Computed band gaps for crystals of space group P2_1/c

Calculated values of band gaps for 8 crystals of space group P2_1/c are collected in the table. The calculations used PBE in CP2K. All structures come from an earlier relaxation with PBEsol, a different method. The mean atomic mass is not a result of the calculations but follows directly from the formula.

```
crystal    mean atomic mass (u)  band gap (eV)
BaPS3                        53          3.107
BaPSe3                       81          2.079
CsInSe3                      97          1.362
AgP2                         57          0.627
PdPtSe2S2                    87          0.279
PdPtSe4                     103          0.204
MgNiTe4                      99          0.000
LiScTe4                      94          0.000
```

Crystals with a higher mean atomic mass mostly have a smaller band gap, though not without exceptions. Against the trend, the band gap of CsInSe3 (1.362 eV) is larger than that of PdPtSe2S2 (0.279 eV), even though the mean atomic mass of CsInSe3 is higher, 97 u against 87 u.